Crystals of space group P3m1 that contain carbon: calculated lattice parameter a and maximum zone-centre phonon frequency without LO shift

Calculated values of the lattice parameter a and maximum zone-centre phonon frequency without LO shift are reported for 11 crystals of space group P3m1 that contain carbon. CP2K 2026.2 was used throughout, with PBE as the method. The mean atomic mass in the table is not a result of the calculations but follows directly from the chemical formula.

```
crystal   a (Å)  max. phonon at Γ, no LO shift (cm⁻¹)  mean atomic mass (u)
Si4GeC    3.641                                 733.7                  32.8
Si2SnC3   3.267                                 864.8                  35.2
Si2GeC    3.534                                 696.9                  35.2
NbCrCN    2.857                                 702.2                  42.7
Zr2HfCN2  3.271                                 591.6                  66.8
RuWC2     3.194                                 706.9                  77.2
Sn2PbC3   3.681                                 601.1                  80.1
TiTaC     3.079                                 623.2                  80.3
TaVC      3.020                                 648.7                  81.3
GeSnPbC   3.522                                 560.9                 102.6
HfTaC     3.179                                 594.2                 123.8
```

Crystals with a higher maximum zone-centre phonon frequency without LO shift tend to have a lower mean atomic mass. A deviation is observed for TaVC compared with Zr2HfCN2. Its maximum zone-centre phonon frequency without LO shift is higher (648.7 cm⁻¹ against 591.6 cm⁻¹), but its mean atomic mass (81.3 u) is higher than that of Zr2HfCN2 (66.8 u). Averaged over the 3 crystals that contain silicon, the maximum zone-centre phonon frequency without LO shift is 765.1 cm⁻¹. For the rest of the table, the average is 628.6 cm⁻¹. For Sn2PbC3 and HfTaC, the maximum zone-centre phonon frequency without LO shift is practically identical, at 601.1 cm⁻¹ and 594.2 cm⁻¹, whereas the mean atomic mass differs markedly, at 80.1 u and 123.8 u. The lowest maximum zone-centre phonon frequency without LO shift is obtained for GeSnPbC, with 560.9 cm⁻¹, and the highest for Si2SnC3, with 864.8 cm⁻¹.